## Calculated maximum atomic spin moment, density and mean nearest-neighbour distance for crystals of space group Cmmm

Calculations with PBEsol in VASP 6.6.1 supplied the maximum atomic spin moment, density and mean nearest-neighbour distance for the 9 crystals of space group Cmmm listed here.

```
crystal    max. spin moment of an atom (μB)  density (g/cm³)  mean nearest-neighbour distance (Å)
FeNi7                                 2.741            9.249                                2.453
Fe2CoAg                               2.729            9.213                                2.435
GaCo2                                 0.712            9.186                                2.350
NbFeO4                                3.886            5.345                                1.981
TiMnO4                                2.683            4.732                                1.896
VSnO4                                 1.000            5.899                                1.942
La4NiCuO8                             0.404            6.863                                2.172
MnAu3                                 3.924           16.281                                2.824
Ni3Ag                                 0.538            9.848                                2.563
```

Read row by row, the table suggests that the mean nearest-neighbour distance mostly follows the density upward. One departure from the rule concerns VSnO4 and NbFeO4. Although VSnO4 has the higher density (5.899 g/cm³, compared with 5.345 g/cm³), its mean nearest-neighbour distance of 1.942 Å is smaller than the 1.981 Å of NbFeO4. The spread in mean nearest-neighbour distance is bounded by TiMnO4, at 1.896 Å, and MnAu3, at 2.824 Å.